The table lists the minimum optical phonon frequency, mean nearest-neighbour distance and shear modulus of 12 crystals of space group C2/m, calculated with MACE-MPA-0+D3(BJ) in MACE 0.3.16. Unlike the other columns, the mean atomic mass follows directly from each formula.

| crystal | min. optical phonon at Γ (cm⁻¹) | mean atomic mass (u) | mean nearest-neighbour distance (Å) | shear modulus (GPa) |
|---|---|---|---|---|
| Sr2ZrHfO6 | 76.2 | 54.09 | 2.170 | 83.49 |
| MgCdCl4 | 69.8 | 46.42 | 2.538 | 14.45 |
| Sc2AlGa2N5 | 32.6 | 32.64 | 2.062 | 103.16 |
| MgTiO3 | 124.5 | 24.03 | 1.905 | 70.27 |
| GaAgCl4 | 27.6 | 53.23 | 2.432 | 8.15 |
| MgZn4O5 | 122.3 | 36.58 | 2.130 | 77.68 |
| BiSbTeSe2 | 42.3 | 123.26 | 2.884 | 15.86 |
| AlGaS3 | -46.9 | 38.58 | 2.300 | 39.76 |
| In4Se3S | 17.6 | 91.03 | 2.612 | 15.25 |
| ZrHf2TiS8 | 39.2 | 62.71 | 2.493 | 26.27 |
| ZnSnO3 | 71.5 | 46.42 | 1.973 | 44.95 |
| Bi4Sb2Te9 | 38.0 | 148.52 | 3.062 | 18.08 |

Sc2AlGa2N5 has the highest shear modulus, 103.16 GPa, while GaAgCl4 has the lowest, 8.15 GPa. Across the table, the shear modulus tends to be lower in crystals whose mean nearest-neighbour distance is larger.

Compare Bi4Sb2Te9 and GaAgCl4: the mean nearest-neighbour distance is 3.062 Å for Bi4Sb2Te9 and 2.432 Å for GaAgCl4, while the shear modulus is 18.08 GPa and 8.15 GPa. So the crystal with the larger mean nearest-neighbour distance here has the higher shear modulus. Splitting the table gives a mean shear modulus of 69.10 GPa for the 4 crystals that contain oxygen and 30.12 GPa for all others. Phonon frequencies listed with a minus sign are imaginary. Their presence means the structure is not stable in this form.